For 8 sulfur-doped crystals, the distance to the site's neighbours and change in volume per atom were calculated with r2SCAN. The calculations were done in the unnamed plane-wave code. The table shows the results.

| crystal | crystal structure | defect | mean distance to neighbours (Å) | change in volume (%) |
|---|---|---|---|---|
| Sc3InO | Pm-3m | S-doped, cell of 35 atoms | 2.3887 | 3.5 |
| AlN | zinc blende | S-doped, cell of 54 atoms | 2.2009 | 2.3 |
| Cu3N | ReO3 type | S-doped, cell of 32 atoms | 2.3701 | 0.3 |
| In3CuP2Te2 | P-4m2 | S-doped, cell of 32 atoms | 2.6580 | 1.0 |
| AlP | NiAs type | S-doped, cell of 48 atoms | 2.5772 | 0.1 |
| SiGe | zinc blende | S-doped, cell of 54 atoms | 2.4634 | -0.1 |
| Ti3Se4 | P6_3/m | S-doped, cell of 28 atoms | 2.4601 | -0.7 |
| In5Sb2P3 | Imm2 | S-doped, cell of 30 atoms | 2.6723 | 1.1 |

Of all crystals in the table, S-doped In5Sb2P3 has the largest distance to the site's neighbours, at 2.6723 Å. S-doped AlN has the smallest distance to the site's neighbours, at 2.2009 Å. Knowing the distance to the site's neighbours of a crystal in this table does not help much to guess its change in volume per atom.